### Computed mean nearest-neighbour distance and density for a set of crystals of space group Pbcn that contain oxygen

The following table contains calculated values of mean nearest-neighbour distance and density for 6 crystals of space group Pbcn that contain oxygen. The calculations were carried out in LAMMPS with rigid-ion Morse. It should be kept in mind that the mean atomic mass follows from the formula and is not a result of the calculations.

```
crystal  mean atomic mass (u)  mean nearest-neighbour distance (Å)  density (g/cm³)
TiO2                       27                                 1.91            4.246
GeO2                       35                                 1.85            6.194
Al2O3                      20                                 1.83            4.137
SnO2                       50                                 2.02            7.040
MgSiO3                     20                                 1.68            3.023
ZrO2                       41                                 2.08            5.400
```

In general, the density tends to be higher where the mean atomic mass is higher. This is a tendency, not a strict rule. The trend does not hold everywhere. Compared with GeO2, ZrO2 has a higher mean atomic mass (41 u against 35 u), but its density is lower (5.400 g/cm³ against 6.194 g/cm³).

Although the atoms of ZrO2 are heavier, it is the less dense of the two. This is explained by the room they take up: the volume per atom is 12.6 Å³ for ZrO2, compared with 9.3 Å³ for GeO2. The density ranges from 3.023 g/cm³ for MgSiO3 to 7.040 g/cm³ for SnO2.